Below are 11 crystals that contain tin. For each one the table gives the effective electron mass and mean nearest-neighbour distance, as calculated with r2SCAN in the unnamed code.

```
crystal              electron mass (mₑ)  mean nearest-neighbour distance (Å)
MgSn3C4N8 (R-3m)                  0.556                                1.529
SnSiO4 (I4_1md)                   0.304                                1.806
HfSiSn2O8 (Pm)                    0.345                                1.939
MgZn2Sn3O6 (P3m1)                 0.608                                2.054
La2Sn2O7 (Fd-3m)                  0.356                                2.147
Sr2ZrSnO6 (P4/mbm)                0.382                                2.172
Ba6SiSnO10 (I-42m)                0.606                                2.181
Ba3Hf2SnO9 (P4/mmm)               0.454                                2.246
Zn2SnTe2Se (Cm)                   0.450                                2.625
Zr4Ni3PdSn4 (P-43m)               0.549                                2.664
GeSnTeSe (R3m)                    0.232                                2.825
```

At the top end of the effective electron mass range sits MgZn2Sn3O6 with 0.608 mₑ, and at the bottom end sits GeSnTeSe with 0.232 mₑ. In this table, mean nearest-neighbour distance and effective electron mass show no clear relation to each other.